This page collects the calculated mean nearest-neighbour distance and band gap of 9 crystals of space group P3m1 that contain chlorine, obtained with PBEsol in VASP.

```
crystal        mean nearest-neighbour distance (Å)  band gap (eV)
Zn2Hg2As2BrCl                                 2.50           0.00
Mg2SbCl                                       2.61           0.85
Cu2NCl                                        1.99           0.00
Ca2SbCl                                       2.87           1.33
Sb2PCl                                        2.78           0.00
Mg2AsCl                                       2.53           1.17
Zn2Hg2P2BrCl                                  2.44           0.00
Sr2SbCl                                       3.03           1.19
Zn2NCl                                        2.04           0.00
```

Crystals with a larger mean nearest-neighbour distance mostly have a larger band gap as well. Compare Sb2PCl and Mg2AsCl: the mean nearest-neighbour distance of Sb2PCl is larger (2.78 Å against 2.53 Å), but its band gap is smaller (0.00 eV against 1.17 eV). The largest mean nearest-neighbour distance belongs to Sr2SbCl at 3.03 Å, the smallest mean nearest-neighbour distance to Cu2NCl at 1.99 Å.